Computed densities of states near the Fermi level for crystals of space group C2/m

Using LDA in SIESTA 5.4.2, we calculated the densities of states near the Fermi level of 10 crystals of space group C2/m, and the results are collected in the table below. Each structure had first been relaxed with PBEsol, a separate method from that used for the calculations themselves. Unlike the other columns, the mean atomic mass was not calculated but simply read off the chemical formula.

| crystal | mean atomic mass (u) | DOS within 0.2 eV of the Fermi level (states/eV per atom) |
|---|---|---|
| Ni2Cu3 | 61.60 | 0.81 |
| Zr2Hf2CuAu | 133.32 | 0.55 |
| Ta2WMo2 | 147.53 | 0.49 |
| AgAuPt2 | 173.75 | 0.48 |
| Ni5Si3Ge2 | 52.30 | 0.47 |
| Ni3Sn4 | 92.99 | 0.41 |
| Al2Ga | 41.23 | 0.39 |
| Pt5Si3Ge2 | 120.49 | 0.36 |
| Pd5Si3Ge2 | 76.16 | 0.34 |
| CuAu3Sn4 | 141.16 | 0.33 |

For density of states near the Fermi level, Ni2Cu3 sits at the upper end of the table with 0.81 states/eV per atom and CuAu3Sn4 at the lower end with 0.33 states/eV per atom. There is no obvious pattern linking the density of states near the Fermi level to the mean atomic mass in this set.

The 3 crystals that contain nickel have a mean density of states near the Fermi level of 0.56 states/eV per atom, against 0.42 states/eV per atom for the rest. The density of states near the Fermi level goes up at some steps and down at others in Ni5Si3Ge2 0.47 states/eV per atom, Pd5Si3Ge2 0.34 states/eV per atom, Pt5Si3Ge2 0.36 states/eV per atom, where one element descends its group.